## A table of mean nearest-neighbour distance, density of states near the Fermi level and formation energy for crystals of space group R3m

We calculated the mean nearest-neighbour distance, density of states near the Fermi level and formation energy for 11 crystals of space group R3m, using r2SCAN in GPAW, and collected the results in the table that follows.

| crystal | mean nearest-neighbour distance (Å) | DOS within 0.2 eV of the Fermi level (states/eV per atom) | formation energy (eV/atom) |
|---|---|---|---|
| TaGe2Sb | 2.6460 | 0.53 | 0.245 |
| MgCuO2 | 1.9410 | 0.70 | −1.604 |
| AlBSb2 | 2.3890 | 0.02 | 0.230 |
| NbGe2Sb | 2.6459 | 0.56 | 0.129 |
| TiNbSiC | 2.2866 | 0.59 | −0.633 |
| Cu2AgSn | 2.6297 | 0.21 | 0.122 |
| AlCu2Ag | 2.5423 | 0.26 | −0.066 |
| TiTaSiC | 2.2862 | 0.55 | −0.615 |
| HgRuP2 | 2.2944 | 0.74 | 0.075 |
| HfTiWC2 | 2.1720 | 0.25 | −0.721 |
| TiMoSiC | 2.2451 | 0.74 | −0.440 |

The mean nearest-neighbour distance and the formation energy go the same way on the whole, in that the larger the one, the higher the other, as a rule rather than without fail. The tendency does not hold for every pair. TiNbSiC has the larger mean nearest-neighbour distance (2.2866 Å against 2.2451 Å for TiMoSiC), yet its formation energy of −0.633 eV/atom is lower than that of TiMoSiC, at −0.440 eV/atom. Likewise, if you compare Cu2AgSn with AlBSb2, you find that the mean nearest-neighbour distance of Cu2AgSn is larger, at 2.6297 Å versus 2.3890 Å, but the formation energy of Cu2AgSn (0.122 eV/atom) is lower than that of AlBSb2 (0.230 eV/atom). If you run down the column, TaGe2Sb has the largest mean nearest-neighbour distance at 2.6460 Å, and MgCuO2 has the smallest at 1.9410 Å.